## Table of minimum direct gaps for crystals that contain oxygen

For 8 crystals that contain oxygen, the table gives the minimum direct gaps as calculated with PBE0 in VASP. The geometries come from an earlier relaxation with PBEsol. The column of mean atomic mass follows from the chemical formula and was not calculated.

| crystal | structure | minimum direct gap (eV) | mean atomic mass (u) |
|---|---|---|---|
| Mg2HfO4 | Imma | 6.7 | 42 |
| ScInO3 | P3m1 | 4.4 | 42 |
| PbTiO3 | cubic perovskite | 3.4 | 61 |
| LuVO4 | I4_1/a | 4.9 | 48 |
| YAlO3 | P6_3/mmc | 6.4 | 33 |
| ZrSnO3 | cubic perovskite | 3.4 | 52 |
| BaTiO3 | P4mm | 4.4 | 47 |
| TaAlO4 | P-4m2 | 5.3 | 45 |

On the whole, a larger minimum direct gap goes with a lower mean atomic mass. The tendency does not hold for LuVO4 and ScInO3. Although LuVO4 has a larger minimum direct gap (4.9 eV, compared with 4.4 eV), its mean atomic mass is higher: 48 u against 42 u.